For 6 films that contain arsenic, the table reports the electron affinity, ionisation energy and band gap. All entries come from MS2 calculations that we run in GPAW 26.7.0. The geometries stem from an earlier relaxation at the r2SCAN level.

```
crystal          crystal structure   film  electron affinity (eV)  ionisation energy (eV)  band gap (eV)
AlGa2As3(010)                 Imm2  6.0 Å                    5.01                    5.47          0.462
AlGa4As5(11-20)                R3m  6.0 Å                    4.86                    5.29          0.425
Al2GaAs3(11-20)               P3m1  8.0 Å                    4.12                    5.50          1.383
TiRhAs(110)           half-Heusler  4.1 Å                    3.83                    4.22          0.390
GaAs(001)                     Pa-3  3.5 Å                    3.83                    5.66          1.833
In2SbAs(11-20)                P3m1  4.4 Å                    3.65                    5.26          1.607
```

A larger band gap mostly goes with a higher ionisation energy in this set. In2SbAs(11-20) and AlGa2As3(010) illustrate a departure: the band gap is 1.607 eV for In2SbAs(11-20) and 0.462 eV for AlGa2As3(010), but the ionisation energy of In2SbAs(11-20) (5.26 eV) is lower than that of AlGa2As3(010) (5.47 eV). The table spans ionisation energy values between 4.22 eV, for TiRhAs(110), and 5.66 eV, for GaAs(001).